### The volume per atom, density and formation energy of crystals that contain tin

The table below lists the volume per atom, density and formation energy of 14 crystals that contain tin, calculated with LDA in CP2K. Unlike the other columns, the mean atomic mass is not calculated but simply read off from the formula.

| crystal | structure | volume per atom (Å³) | density (g/cm³) | formation energy (eV/atom) | mean atomic mass (u) |
|---|---|---|---|---|---|
| Sn2Pb6TeSe7 | Pm | 27.31 | 8.2 | −0.4556 | 135.06 |
| Sn4Pb4TeSe3S4 | I4/mmm | 25.73 | 7.2 | −0.4529 | 112.27 |
| LaSn2Pb | P4/mmm | 26.89 | 9.0 | −0.5567 | 145.88 |
| Sn2Sb2Te5 | R3m | 31.66 | 6.5 | −0.1550 | 124.33 |
| SnC | R-3m | 15.74 | 6.9 | 0.8506 | 65.36 |
| GeSnO4 | P2_1/m | 11.71 | 6.0 | −1.7899 | 42.56 |
| Co3Sn2S2 | R-3m | 14.72 | 7.7 | −0.4390 | 68.33 |
| SnAs | rock salt | 22.73 | 7.1 | −0.0619 | 96.82 |
| Si5Sn3 | P-4m2 | 24.15 | 4.3 | 0.1373 | 62.07 |
| LaSnPb2 | P4/mmm | 27.51 | 10.1 | −0.5505 | 168.00 |
| Si6GeSnC4 | P1 | 13.21 | 4.3 | 0.2606 | 33.99 |
| MgSnSb2 | R3m | 33.41 | 4.8 | −0.0607 | 96.63 |
| Si5Ge2Sn | Cm | 21.54 | 3.9 | 0.0662 | 50.55 |
| CdHgSnSe3 | P3m1 | 30.31 | 6.1 | −0.2322 | 111.44 |

In most cases, a crystal with a larger volume per atom also has a higher mean atomic mass, though this should be read as a tendency rather than a strict rule. The tendency does not hold for MgSnSb2 and LaSn2Pb. With a larger volume per atom (33.41 Å³ against 26.89 Å³), MgSnSb2 still has a lower mean atomic mass (96.63 u against 145.88 u). The volume per atom ranges from 11.71 Å³ for GeSnO4 up to 33.41 Å³ for MgSnSb2.